**Crystals that contain selenium compared by volume per atom and density**

This table covers 12 crystals that contain selenium. Their volume per atom and density were calculated in VASP 6.6.1 at the r2SCAN level. Mean atomic mass is set by the formula alone and is not a calculated quantity.

```
crystal,mean atomic mass (u),volume per atom (Å³),density (g/cm³)
Pb5Te2Se3 (R-3m),152.81,31.6,8.0
CdPb2Te2Se (I4mm),143.50,30.9,7.7
Hf2Te3Se (Pm),136.46,31.2,7.3
InAuSe2 (P-4m2),117.43,27.6,7.1
Cd2TeSe (P6_3mc),107.85,32.0,5.6
Cd3TeSe2 (P6_3mc),103.80,31.0,5.6
ZrHfSnSe6 (P3m1),95.81,25.1,6.3
CdAg2SnSe2S2 (P1),83.62,26.5,5.2
Ga2CuAgSe4 (I-42m),78.34,23.3,5.6
TiMoSe4 (Imma),76.62,21.4,5.9
GaCuSe2 (R-3m),72.80,22.7,5.3
ScZn2Se3F (P-6m2),61.66,17.6,5.8
```

On the whole, entries whose mean atomic mass is higher also show a higher density. Compare CdAg2SnSe2S2 and ScZn2Se3F: CdAg2SnSe2S2 has the higher mean atomic mass, 83.62 u against 61.66 u, yet its density of 5.2 g/cm³ is lower than the 5.8 g/cm³ found for ScZn2Se3F.

For CdAg2SnSe2S2 the heavier atoms are outweighed by a larger volume per atom, 26.5 Å³ against 17.6 Å³ for ScZn2Se3F, so CdAg2SnSe2S2 ends up the less dense of the two. Another exception is Cd2TeSe. Compared with TiMoSe4, it has a higher mean atomic mass, 107.85 u against 76.62 u, yet a density that is lower, 5.6 g/cm³ against 5.9 g/cm³. More room per atom explains why Cd2TeSe is less dense than TiMoSe4 despite its heavier atoms. The volume per atom is 32.0 Å³ for Cd2TeSe and 21.4 Å³ for TiMoSe4. The highest density in the table belongs to Pb5Te2Se3 (8.0 g/cm³), the lowest to CdAg2SnSe2S2 (5.2 g/cm³). Averaged over the 5 entries that contain tellurium, the density is 6.8 g/cm³. For the rest it is 5.9 g/cm³.